# Results for crystals of space group P4/mmm: minimum optical phonon frequency, transverse speed of sound, elastic constant C11 and elastic constant C33

Below are the minimum optical phonon frequency, transverse speed of sound, elastic constant C11 and elastic constant C33 of 11 crystals of space group P4/mmm. All values come from calculations with PET-OMAD-S in UPET.

| crystal | min. optical phonon at Γ (cm⁻¹) | transverse speed of sound (km/s) | C11 (GPa) | C33 (GPa) |
|---|---|---|---|---|
| K2PtBr4 | 48 | 1.26 | 27 | 18.6 |
| MgZnAu6 | 51 | 1.28 | 166 | 168.3 |
| Na2Li4HgPb | 40 | 1.42 | 45 | 33.9 |
| Nb2CuRu | 130 | 2.15 | 251 | 189.1 |
| TaPd | 124 | 2.45 | 346 | 333.2 |
| ZnNiCu2 | 167 | 2.67 | 206 | 212.6 |
| ZrHfC2 | 163 | 3.88 | 416 | 500.3 |
| Al2CoRu | 179 | 3.98 | 305 | 316.4 |
| Nb4CN3 | -206 | 4.25 | 497 | 616.8 |
| ZrSiCN | -263 | 5.02 | 566 | 281.7 |
| TiVC2 | 279 | 5.58 | 479 | 561.9 |

The transverse speed of sound mostly follows the elastic constant C11: crystals with a higher elastic constant C11 generally show a higher transverse speed of sound. The trend does not hold for MgZnAu6 and Na2Li4HgPb. Although MgZnAu6 has the higher elastic constant C11, 166 GPa compared with 45 GPa, its transverse speed of sound of 1.28 km/s is lower than that of Na2Li4HgPb, 1.42 km/s. If we take only the 4 crystals that contain carbon, the mean elastic constant C11 is 490 GPa. The crystals outside this group give a mean of 192 GPa. Imaginary phonon frequencies appear in the table as negative values. Their presence means that the structure, in the form given, is not stable.